The table below lists the volume per atom, band gap and elastic constant C13 of 7 crystals of space group R3m, all calculated with rev-vdW-DF2 in VASP.

```
crystal  volume per atom (Å³)  band gap (eV)  C13 (GPa)
Ga2TeSe                 27.83           0.27       11.7
In2TeSe                 32.99           0.00       12.7
WSeS                    19.20           0.92       14.5
BiSbSe3                 28.00           0.00       23.1
ReSeS                   18.71           0.00       33.2
Al2TeSe                 28.19           1.03       10.1
ZnSnSeS                 26.10           0.84       11.5
```

The elastic constant C13 and the band gap tend to move in opposite directions here. Where the elastic constant C13 is higher, the band gap is usually smaller. One exception is WSeS compared with Ga2TeSe: the elastic constant C13 of WSeS is higher (14.5 GPa against 11.7 GPa), but its band gap is larger, at 0.92 eV against 0.27 eV. Split the table by whether the crystals contain tellurium: the 3 that do average 11.5 GPa in elastic constant C13, the others 20.6 GPa. The highest elastic constant C13 here belongs to ReSeS, at 33.2 GPa. The lowest elastic constant C13 belongs to Al2TeSe, at 10.1 GPa. Going down the group in Al2TeSe 10.1 GPa, Ga2TeSe 11.7 GPa, In2TeSe 12.7 GPa, the elastic constant C13 rises with each step.